The gap between filled and empty levels and defect formation energy shown here for 8 point defects in crystals that contain niobium are calculated values. CP2K 2026.2 was used, with PBEsol as the method.

| crystal | crystal structure | defect | gap between filled and empty levels (eV) | defect formation energy (eV) |
|---|---|---|---|---|
| Li2TaNbO6 | R3 | Li interstitial, cell of 41 atoms | 0.000 | -0.49 |
| TaNbN2 | Imm2 | Ta vacancy, cell of 35 atoms | 0.000 | 4.19 |
| ScNbGe2O8 | I-4 | Ge vacancy (site 1 of 2), cell of 23 atoms | 0.142 | 10.51 |
| Ba3Sr2Ta2Nb2O15 | P3m1 | O vacancy (site 2 of 5), cell of 23 atoms | 0.046 | 6.47 |
| LiNbO3 | R3c | O interstitial, cell of 41 atoms | 2.720 | 1.55 |
| TaNbP4 | Cm | Ta-on-Nb antisite, cell of 36 atoms | 0.000 | -0.04 |
| Li2NbSbO6 | R-3 | Nb-on-Sb antisite, cell of 40 atoms | 2.740 | -5.19 |
| K2NbSbO6 | Pmm2 | O vacancy (site 3 of 5), cell of 29 atoms | 0.000 | 4.01 |

In this table, gap between filled and empty levels and defect formation energy do not appear to be related in any clear way. For the O interstitial in LiNbO3 and the Nb-on-Sb antisite in Li2NbSbO6, almost equal values of gap between filled and empty levels are found, 2.720 eV and 2.740 eV, while the defect formation energy differs clearly: 1.55 eV against -5.19 eV. In the defect energies, the defects are neutral and the atoms are exchanged with the pure elements.